## Results of a calculation of band gap, ionisation energy and electron affinity for films with (11-20) faces

The table below lists the band gap, ionisation energy and electron affinity of 11 films with (11-20) faces, all of which were calculated with PBE in VASP.

```
crystal            crystal structure             film  band gap (eV)  ionisation energy (eV)  electron affinity (eV)
Li3P(11-20)                 P6_3/mmc            4.2 Å          0.831                   3.115                    2.28
SrCaTeS(11-20)                   R3m            8.8 Å          2.027                   4.392                    2.37
SiGe(11-20)                 wurtzite  3.9 Å, H-capped          2.954                   5.532                    2.58
Si3Sn(11-20)                    P3m1  4.1 Å, H-capped          2.635                   5.499                    2.86
Si3Ge2Sn(11-20)                 P3m1  6.1 Å, H-capped          1.461                   4.768                    3.31
BaCd2Sb2(11-20)                P-3m1            7.3 Å          0.443                   3.756                    3.31
Ge(11-20)                   P6_3/mmc  8.0 Å, H-capped          1.353                   4.688                    3.33
Al3GaPN3(11-20)                 P3m1            8.2 Å          1.036                   4.567                    3.53
Cd2TeS(11-20)                    R3m            4.4 Å          2.045                   5.702                    3.66
GaIn4P5(11-20)                   R3m            8.3 Å          1.307                   5.269                    3.96
Al4InAs2P3(11-20)                R3m            8.0 Å          1.341                   5.503                    4.16
```

Crystals with a larger band gap tend to have a higher ionisation energy as well, although the trend is not strict. One pair that departs from this trend is SrCaTeS(11-20) and GaIn4P5(11-20). Although the band gap of SrCaTeS(11-20) is larger (2.027 eV compared with 1.307 eV), its ionisation energy of 4.392 eV is lower than the 5.269 eV found for GaIn4P5(11-20). A second departure from this tendency appears for Si3Ge2Sn(11-20) and Al4InAs2P3(11-20): although Si3Ge2Sn(11-20) has the larger band gap (1.461 eV against 1.341 eV), its ionisation energy of 4.768 eV is lower than the 5.503 eV found for Al4InAs2P3(11-20). The mean band gap amounts to 2.350 eV among the 3 crystals that contain silicon and to 1.298 eV among the remaining ones.